The table lists electronic permittivity, transverse speed of sound and elastic constant C13 for 12 crystals of space group R3m, calculated with PBEsol in VASP 6.6.1.

\begin{tabular}{lrrr}
\hline
crystal & electronic relative permittivity & transverse speed of sound (km/s) & C13 (GPa) \\
\hline
Mg2Zn3SeS4 & 5.5 & 2.6 & 43.3 \\
GaBN2 & 5.4 & 5.1 & 113.1 \\
Al5As3P2 & 9.0 & 3.6 & 41.3 \\
YAlO3 & 3.9 & 4.1 & 145.0 \\
ZnBeS2 & 5.7 & 3.6 & 48.0 \\
NbCu3Te3Se & 10.0 & 2.0 & 20.9 \\
ScInO3 & 4.7 & 3.3 & 88.6 \\
Al4As3P & 9.2 & 3.5 & 40.1 \\
GaAlN2 & 5.2 & 4.9 & 84.6 \\
BeCdSeS & 6.3 & 2.4 & 45.0 \\
MgSiN2 & 4.8 & 5.1 & 62.1 \\
MgZnTe2 & 7.2 & 1.9 & 27.4 \\
\hline
\end{tabular}

The elastic constant C13 ranges from 20.9 GPa for NbCu3Te3Se to 145.0 GPa for YAlO3. Crystals with a higher elastic constant C13 tend to have a lower electronic permittivity, though not in every case. The tendency does not hold for GaBN2 and MgSiN2. Although the elastic constant C13 of GaBN2 is higher (113.1 GPa compared with 62.1 GPa), its electronic permittivity of 5.4 is higher than the 4.8 of MgSiN2. Among the 3 crystals that contain selenium, the elastic constant C13 averages 36.4 GPa. For the remaining crystals, the average is 72.2 GPa.